### Crystals of space group I-42m: calculated effective electron mass, volume per atom and effective hole mass

For 10 crystals of space group I-42m, we calculated the effective electron mass, volume per atom and effective hole mass using PBEsol as implemented in VASP, and the results are collected here.

| crystal | electron mass (mₑ) | volume per atom (Å³) | hole mass (mₑ) |
|---|---|---|---|
| CsAg2PS4 | 0.23 | 23.321 | 0.7 |
| Sc2ZrPbO6 | 1.51 | 12.376 | 1.4 |
| KYSn2O6 | 0.31 | 12.788 | 1.2 |
| AlCd2AgSe4 | 0.08 | 26.134 | 0.3 |
| MgZn2CdS4 | 0.18 | 21.328 | 0.4 |
| Al4Sb3As | 0.18 | 27.596 | 0.2 |
| LaAl2FeO6 | 1.92 | 9.979 | 0.9 |
| LiAg2PS4 | 0.29 | 20.535 | 0.9 |
| SrZrAl2O6 | 1.25 | 10.107 | 1.0 |
| Ga4SbAs2P | 0.04 | 23.301 | 0.1 |

Al4Sb3As shows the largest volume per atom in the table, at 27.596 Å³, while LaAl2FeO6 shows the smallest, at 9.979 Å³. The volume per atom and the effective electron mass broadly move in opposite directions: where the volume per atom is larger, the effective electron mass is mostly smaller. For Al4Sb3As and Ga4SbAs2P the pattern is reversed: Al4Sb3As leads in volume per atom (27.596 Å³ against 23.301 Å³), yet its effective electron mass is larger (0.18 mₑ against 0.04 mₑ). On average, the volume per atom is 11.312 Å³ for the 4 crystals that contain oxygen and 23.703 Å³ for the others.